The table lists the minimum optical phonon frequency and maximum zone-centre phonon frequency without LO shift of 15 crystals that contain indium, calculated with RPBE in SIESTA. Unlike the other columns, the mean atomic mass was fixed by the formula alone.

| crystal | min. optical phonon at Γ (cm⁻¹) | max. phonon at Γ, no LO shift (cm⁻¹) | mean atomic mass (u) |
|---|---|---|---|
| In7Au4Bi (Amm2) | 26.85 | 131.85 | 150 |
| InAg (WC type) | 61.16 | 138.10 | 111 |
| In2SbAs (P-4m2) | 44.80 | 185.17 | 107 |
| In2SbAs (P3m1) | 29.62 | 197.30 | 107 |
| In3Sb2P (I-4m2) | 38.61 | 258.94 | 103 |
| AlInBi2 (R3m) | 29.47 | 261.87 | 140 |
| In2SbP (P3m1) | 40.09 | 274.73 | 96 |
| In3As2P (Imm2) | 55.12 | 287.44 | 88 |
| In3AsP2 (Imm2) | 58.38 | 302.04 | 80 |
| GaIn2As2P (P3m1) | 42.15 | 317.53 | 80 |
| AlInAs2 (R3m) | 58.47 | 336.40 | 73 |
| AlInP2 (P-4m2) | 105.47 | 397.46 | 51 |
| InBiF4 (Cmmm) | -45.03 | 400.85 | 67 |
| InN (wurtzite) | 75.89 | 515.01 | 64 |
| ScInO3 (R32) | 139.00 | 574.46 | 42 |

At the top of the range in maximum zone-centre phonon frequency without LO shift stood ScInO3 with 574.46 cm⁻¹, and at the bottom In7Au4Bi with 131.85 cm⁻¹. Where the maximum zone-centre phonon frequency without LO shift was higher, the mean atomic mass was usually lower. AlInBi2 and In2SbAs (P-4m2) went against this. AlInBi2 had the higher maximum zone-centre phonon frequency without LO shift, 261.87 cm⁻¹ against 185.17 cm⁻¹, but its mean atomic mass, 140 u, was higher than the 107 u of In2SbAs (P-4m2).

In the phonon table, negative frequencies stood for imaginary ones, which meant that the structure was not stable in this form.